Calculated values of volume per atom and effective electron mass for 11 crystals of three elements follow. Method: LDA, program: GPAW.

| crystal | volume per atom (Å³) | electron mass (mₑ) |
|---|---|---|
| Cs2ZrF6 (P-3m1) | 17.560 | 3.48 |
| NaScO2 (R-3m) | 11.106 | 1.05 |
| BiSbO4 (Cmcm) | 13.151 | 0.90 |
| Sc2Zn2S5 (P-3m1) | 17.745 | 0.37 |
| Al4As3P (P3m1) | 21.782 | 0.34 |
| SrZn2P2 (P-3m1) | 19.236 | 0.32 |
| ZnGa2S4 (I-4) | 19.825 | 0.21 |
| Ag2HgI4 (P-42m) | 34.284 | 0.17 |
| GaInP2 (Pmc2_1) | 22.230 | 0.09 |
| Ga2AsP (Cm) | 21.156 | 0.07 |
| AlIn2Sb3 (Imm2) | 31.498 | 0.02 |

Cs2ZrF6 has the largest effective electron mass in the table, 3.48 mₑ, and AlIn2Sb3 the smallest, 0.02 mₑ. A larger volume per atom tends to go with a smaller effective electron mass in this set. The trend breaks for Al4As3P and ZnGa2S4. Although the volume per atom of Al4As3P is larger, at 21.782 Å³ against 19.825 Å³, its effective electron mass of 0.34 mₑ is larger than the 0.21 mₑ of ZnGa2S4. The volume per atom barely differs between Cs2ZrF6 (17.560 Å³) and Sc2Zn2S5 (17.745 Å³). The effective electron mass does: 3.48 mₑ against 0.37 mₑ.